Calculated change in volume per atom, maximum gap near the Fermi level and distance to the site's neighbours of point defects in crystals that contain cadmium

Below are 10 point defects in crystals that contain cadmium. For each one, Quantum ESPRESSO calculations at the PBE level give the change in volume per atom, maximum gap near the Fermi level and distance to the site's neighbours shown.

| crystal | crystal structure | defect | change in volume (%) | max. gap near the Fermi level (eV) | mean distance to neighbours (Å) |
|---|---|---|---|---|---|
| ZnCdTe2 | P-4m2 | Sb-doped, cell of 32 atoms | 2.0 | 0.720 | 3.02 |
| MgZn2CdO4 | Pm | 6.25% F | 1.6 | 0.615 | 2.24 |
| Cd2SeS | P-4m2 | As-doped, cell of 32 atoms | -0.1 | 0.458 | 2.62 |
| Mg4CdS5 | R3m | 20% I | 11.3 | 1.241 | 3.07 |
| Cd4Te3Se | P3m1 | P-doped, cell of 32 atoms | -2.2 | 0.361 | 2.54 |
| Zn2CdO3 | P3m1 | Sn-doped, cell of 24 atoms | 0.4 | 0.410 | 2.16 |
| BaCd2P2 | P-3m1 | Ge-doped, cell of 30 atoms | 0.8 | 0.420 | 2.74 |
| Zn3Cd3TeS5 | P3m1 | Cu-doped, cell of 36 atoms | -0.8 | 0.591 | 2.39 |
| Cd6Se5S | Cm | Br-doped, cell of 36 atoms | 1.9 | 0.527 | 2.95 |
| MgCdTe2 | P3m1 | Br-doped, cell of 36 atoms | 1.0 | 1.161 | 3.07 |

The maximum gap near the Fermi level ranges from 0.361 eV for P-doped Cd4Te3Se up to 1.241 eV for Mg4CdS5 with 20% I. You can see a tendency for the maximum gap near the Fermi level to be larger where the change in volume per atom is larger. Ge-doped BaCd2P2 and Cu-doped Zn3Cd3TeS5 go against the tendency. The change in volume per atom of Ge-doped BaCd2P2 is larger (0.8 %, compared with -0.8 %), and still its maximum gap near the Fermi level is smaller: 0.420 eV compared with 0.591 eV. Br-doped Cd6Se5S likewise departs from the pattern when you set it beside Br-doped MgCdTe2. Its change in volume per atom is larger (1.9 % versus 1.0 %), but its maximum gap near the Fermi level is smaller, with 0.527 eV against 1.161 eV. Split the table into the 3 crystals that contain magnesium and the rest. The mean maximum gap near the Fermi level is 1.006 eV in the first group and 0.498 eV in the second.